For 12 crystals of space group C2/m, the formation energy and minimum direct gap were calculated with r2SCAN using GPAW. The results are given in the table. Unlike the other columns, the mean atomic mass was derived from the formula.

```
crystal      mean atomic mass (u)  formation energy (eV/atom)  minimum direct gap (eV)
RbAu3S2                       123                       −0.38                      1.7
KHgSe                         106                       −0.82                      1.1
Cs2SnSe3                      104                       −1.11                      2.2
Ge3SnTe2Se2                    94                       −0.12                      0.2
KAg3Se2                        87                       −0.51                      0.4
Rb12IBr10Cl                    83                       −2.06                      4.5
Ge4TeSeS2                      70                       −0.09                      0.2
Mg5Te3Se2                      66                       −1.15                      1.5
NaSbS2                         52                       −0.80                      0.6
LiPSe2                         49                       −0.57                      0.3
YSc4N5                         34                       −2.11                      1.2
TiSiO4                         23                       −2.93                      3.2
```

Grouping the table by whether the crystals contain selenium gives a mean minimum direct gap of 0.8 eV for those 7 crystals and 2.2 eV for the others. For most pairs of crystals in the table, the one with the larger minimum direct gap has the lower formation energy. RbAu3S2 and KHgSe do not follow this trend. RbAu3S2 has the larger minimum direct gap (1.7 eV against 1.1 eV), but its formation energy is higher (−0.38 eV/atom against −0.82 eV/atom).